**Films that contain tin: calculated surface energy and mean nearest-neighbour distance**

The table below lists the surface energy and mean nearest-neighbour distance of 10 films that contain tin, which I calculated with PET-OMat-S in UPET.

| crystal | crystal structure | film | surface energy (J/m²) | mean nearest-neighbour distance (Å) |
|---|---|---|---|---|
| CdSnTe3(11-20) | R3m | 8.7 Å | -0.012 | 2.867 |
| AuSn2Sb2(100) | Aea2 | 13.1 Å | 0.137 | 2.787 |
| SnPb2Te2Se(10-10) | P-3m1 | 7.8 Å | 0.285 | 2.975 |
| AuSnBi(11-20) | P3m1 | 4.2 Å | 0.425 | 2.801 |
| SiSn2Pb(11-20) | R3m | 4.5 Å | 0.428 | 2.770 |
| Mg2ZnNiSn2(11-20) | R3m | 8.7 Å | 0.789 | 2.611 |
| MnNi2Sn(110) | Heusler | 6.4 Å | 1.292 | 2.541 |
| Nb3Sn(111) | Cu3Au type | 4.8 Å | 1.509 | 2.791 |
| Mo3Sn(0001) | P6_3/mmc | 9.3 Å | 1.541 | 2.685 |
| ZrHfNi2Sn2(11-20) | R3m | 8.5 Å | 1.776 | 2.561 |

ZrHfNi2Sn2(11-20) had the highest surface energy in the table (1.776 J/m²), and CdSnTe3(11-20) had the lowest surface energy (-0.012 J/m²). The mean nearest-neighbour distance and the surface energy tended to move in opposite directions: where the mean nearest-neighbour distance was larger, the surface energy was mostly lower. One exception was AuSnBi(11-20): its mean nearest-neighbour distance was larger than that of AuSn2Sb2(100) (2.801 Å against 2.787 Å), yet its surface energy was higher (0.425 J/m² against 0.137 J/m²). Another exception was Nb3Sn(111). Its mean nearest-neighbour distance of 2.791 Å was larger than the 2.770 Å of SiSn2Pb(11-20), but its surface energy, 1.509 J/m², was higher than the 0.428 J/m² of SiSn2Pb(11-20).